What follows is a table of 13 sheets that contain selenium with their minimum direct gap, mean nearest-neighbour distance and energy above the bulk, each value calculated with PBE+D3(BJ) in VASP 6.6.1.

```
crystal	form	minimum direct gap (eV)	mean nearest-neighbour distance (Å)	energy above the bulk (J/m²)
Bi2Se3	3 layers	0.392	2.904	0.407
ZrSe3	single layer	0.501	2.560	0.434
GeSn2Se4S2	single layer	0.382	2.582	0.361
SiSeS	single layer	1.418	2.373	0.370
ZrHfSeS5	single layer	0.923	2.382	0.394
ZrHf4Se10	2 layers	0.893	2.669	0.448
ZrPtSn2Se8	2 layers	0.445	2.581	0.382
Pt2Sn2SeS7	2 layers	1.351	2.458	0.379
ScAuSeS	single layer	0.287	2.475	0.410
Pt3SnSe6S2	2 layers	0.889	2.482	0.528
HgPbTeSe	single layer	0.357	2.811	0.325
Al2GaInSe6	single layer	0.522	2.437	0.434
HfPt3Se8	2 layers	0.536	2.535	0.431
```

No crystal in the table has an energy above the bulk above that of Pt3SnSe6S2, which is 0.528 J/m², or below that of HgPbTeSe, which is 0.325 J/m². The minimum direct gap and the energy above the bulk do not seem to be connected in any obvious way here.